Computed band gap, mean nearest-neighbour distance, ionisation energy and electron affinity of films that contain tin

Below are calculated band gap, mean nearest-neighbour distance, ionisation energy and electron affinity for 9 films that contain tin. The calculations used r2SCAN and ran in the unnamed plane-wave code.

| crystal | crystal structure | film | band gap (eV) | mean nearest-neighbour distance (Å) | ionisation energy (eV) | electron affinity (eV) |
|---|---|---|---|---|---|---|
| Al8SiSnC4(11-20) | – | 7 Å, Sn at the surface | 0.25 | 2.04 | 4.262 | 4.009 |
| SnPbTeS(11-20) | R3m | 6.6 Å | 0.57 | 2.72 | 4.515 | 3.948 |
| Li2SnN2(11-20) | P-3m1 | 6.5 Å | 1.13 | 2.03 | 4.526 | 3.394 |
| Ba2SnPbO6(100) | I4/m | 5.9 Å | 1.50 | 2.14 | 5.440 | 3.938 |
| Ag2SnSeS2(100) | Cmc2_1 | 18.3 Å | 0.90 | 2.45 | 5.484 | 4.579 |
| SnSeS(110) | Imma | 5.3 Å | 1.27 | 2.52 | 5.941 | 4.673 |
| CdSnO3(11-20) | R3c | 5.5 Å | 1.45 | 2.05 | 6.539 | 5.085 |
| Mg2SnO4(100) | Pbam | 10.4 Å | 2.45 | 2.00 | 6.832 | 4.382 |
| HfSnO4(110) | I4_1/amd | 9.6 Å | 2.57 | 1.98 | 7.459 | 4.890 |

The band gap ranges from 0.25 eV for Al8SiSnC4(11-20) up to 2.57 eV for HfSnO4(110). There is a clear trend. A larger band gap tends to come with a higher ionisation energy. A few crystals may break it. Not every crystal fits. Ba2SnPbO6(100) has a larger band gap than SnSeS(110), 1.50 eV against 1.27 eV. Yet its ionisation energy is lower, 5.440 eV against 5.941 eV. Split the table in two. The 4 crystals that contain oxygen average 1.99 eV in band gap, the rest 0.82 eV.